### Table of effective hole masses for crystals of space group Cm that contain sulfur

We calculated the effective hole masses of 19 crystals of space group Cm that contain sulfur with r2SCAN+D3(BJ), using GPAW 26.7.0, and the results are given below. Unlike the other columns, the mean atomic mass was fixed by the formula alone.

```
crystal,mean atomic mass (u),hole mass (mₑ)
Al6Te2Se3S,57.2,0.52
WMoS4,68.0,0.69
Ga4TeSeS2,68.7,0.42
W2MoS6,72.9,0.79
GaInSeS,73.9,0.35
Ga8TeSe6S,74.5,0.32
WMoSeS3,75.8,0.76
SnSeS,76.6,0.45
Ga6Te2Se3S,78.5,0.35
WMo2Se3S3,78.8,0.79
Ga4Te2SeS,80.6,0.36
Sn3Se4S2,81.8,0.48
W2MoSe2S4,83.3,0.74
ZrHf2Se4S2,92.0,0.37
In6Te2Se3S,101.1,0.25
Sb4Te2Se3S,101.1,0.59
Sb2Te2S,106.2,0.20
W4TeSe4S3,106.3,0.84
Bi3SbTe4S2,132.3,0.19
```

W4TeSe4S3 had the largest effective hole mass, 0.84 mₑ, and Bi3SbTe4S2 the smallest, 0.19 mₑ. Across the table, the effective hole mass gave no clear indication of the mean atomic mass. Along Al6Te2Se3S 0.52 mₑ, Ga6Te2Se3S 0.35 mₑ, In6Te2Se3S 0.25 mₑ, with one element stepping down its group, each step lowered the effective hole mass.